The following table presents calculated values of the band gap, electron affinity and ionisation energy for 6 films that contain silicon. The calculations were performed in VASP with PBEsol+D3(BJ). The calculations were performed on crystal structures that had first been relaxed with PBEsol.

| crystal | crystal structure | film | band gap (eV) | electron affinity (eV) | ionisation energy (eV) |
|---|---|---|---|---|---|
| SiO2(110) | C222_1 | 4.4 Å | 5.45 | 2.949 | 8.4 |
| Si2GeN4(100) | P2_1/m | 13.5 Å | 1.23 | 5.686 | 6.9 |
| Si3N4(0001) | P6_3/m | 4.4 Å | 1.22 | 4.677 | 5.9 |
| ZnSiN2(11-20) | P3m1 | 6.1 Å | 1.32 | 4.110 | 5.4 |
| SiGe2Pb(11-20) | R3m | 4.2 Å | 0.28 | 4.422 | 4.7 |
| SiGe3Sn2(010) | Cm | 8.4 Å, H-capped | 0.93 | 3.559 | 4.5 |

A tendency can be observed for the band gap to be larger in crystals whose ionisation energy is higher, though not without exceptions. The tendency does not hold for Si2GeN4(100) and ZnSiN2(11-20). The ionisation energy is 6.9 eV for Si2GeN4(100) and 5.4 eV for ZnSiN2(11-20), but the band gap of Si2GeN4(100), 1.23 eV, is smaller than the 1.32 eV of ZnSiN2(11-20).

The band gap ranges from 0.28 eV for SiGe2Pb(11-20) to 5.45 eV for SiO2(110). The 3 crystals that contain germanium have a mean band gap of 0.81 eV, against 2.66 eV for the remaining crystals.